## Table of shear modulus, elastic constant C44, elastic constant C12 and lattice parameter a for crystals of space group I4/m

The table lists shear modulus, elastic constant C44, elastic constant C12 and lattice parameter a for 8 crystals of space group I4/m, calculated with PET-OMat-S+D3(BJ) in UPET 0.3.1.

| crystal | shear modulus (GPa) | C44 (GPa) | C12 (GPa) | a (Å) |
|---|---|---|---|---|
| Cs2ZnPbBr6 | 7 | 5.8 | 16.3 | 7.8331 |
| Cs2SrZnBr6 | 8 | 6.4 | 14.8 | 7.8434 |
| AsF5 | 13 | 11.8 | 8.1 | 6.5252 |
| NbF5 | 15 | 10.2 | 7.3 | 6.5881 |
| In2Te5 | 16 | 13.6 | 8.8 | 8.0052 |
| BiF5 | 18 | 13.4 | 9.2 | 6.5781 |
| TaF5 | 18 | 13.3 | 7.3 | 6.5732 |
| Ga2Te5 | 20 | 19.9 | 5.9 | 7.9025 |

Of all entries, Ga2Te5 reaches the highest shear modulus (20 GPa), while Cs2ZnPbBr6 has the lowest (7 GPa). A higher shear modulus tends to go with a higher elastic constant C44 in this set. The trend breaks for TaF5 and In2Te5. Although the shear modulus of TaF5 is higher, at 18 GPa against 16 GPa, its elastic constant C44 of 13.3 GPa is lower than the 13.6 GPa of In2Te5.